**Films that contain aluminium, with band gap, electron affinity and ionisation energy**

Calculated band gap, electron affinity and ionisation energy are tabulated for 8 films that contain aluminium. Calculations were done with HSE06@PBE in GPAW. The geometries used here come from an earlier relaxation with r2SCAN.

| crystal | crystal structure | film | band gap (eV) | electron affinity (eV) | ionisation energy (eV) |
|---|---|---|---|---|---|
| AlInAsP(11-20) | P3m1 | 4.1 Å | 2.7 | 3.4 | 6.084 |
| Al2In3As3P2(010) | Cm | 4.1 Å | 2.5 | 3.4 | 5.856 |
| Al4AsP3(010) | Cm | 3.9 Å | 3.0 | 3.4 | 6.447 |
| AlIn2As2P(010) | Imm2 | 12.5 Å | 1.7 | 3.6 | 5.276 |
| AlGaInAs3(10-10) | P6_3mc | 10.6 Å | 1.5 | 3.7 | 5.192 |
| Al2GaSb2As(100) | Imm2 | 10.7 Å | 1.3 | 3.9 | 5.242 |
| InAlSb2(11-20) | R3m | 6.7 Å | 0.7 | 4.4 | 5.051 |
| GaAlAs2(11-20) | R3m | 6.1 Å | 0.9 | 4.6 | 5.588 |

Where the electron affinity is larger, the band gap is usually smaller. Against this trend, the band gap of GaAlAs2(11-20) (0.9 eV) is larger than that of InAlSb2(11-20) (0.7 eV), even though the electron affinity of GaAlAs2(11-20) (4.6 eV) is larger than that of InAlSb2(11-20) (4.4 eV). The mean electron affinity is 3.5 eV for the 4 crystals that contain phosphorus and 4.2 eV for all others.